The values in this table come from MACE-MPA-0 calculations in MACE 0.3.16 and cover the distance to the site's neighbours and change in volume per atom of 11 point defects in crystals that contain nitrogen.

```
crystal	crystal structure	defect	mean distance to neighbours (Å)	change in volume (%)
Nb2AlN3	C2/m	S-doped, cell of 36 atoms	2.40	3.6
HfNb5N6	P-6m2	5.56% C	2.23	0.3
NaSnN	P6_3mc	12.5% Sb	2.20	0.4
Ta2Nb3CN4	P3m1	O-doped, cell of 40 atoms	2.28	-0.1
Al5Ga3N8	P3m1	12.5% C	1.97	2.0
Zr2TiN3	P-3m1	Nb-doped, cell of 24 atoms	2.24	0.9
WN	WC type	Cr-doped, cell of 36 atoms	2.15	-0.7
Ti2CN	P4/mmm	Se-doped, cell of 32 atoms	2.37	4.4
CdSiN2	Pna2_1	O-doped, cell of 32 atoms	1.79	0.5
YScIn2N4	R-3m	O-doped, cell of 32 atoms	2.40	0.4
ScAlInN3	P3m1	Sn-doped, cell of 24 atoms	2.26	-0.4
```

Cr-doped WN marks the lower end of the change in volume per atom values with -0.7 %, and Se-doped Ti2CN the upper end with 4.4 %. We find no clear link between the distance to the site's neighbours and the change in volume per atom in this set.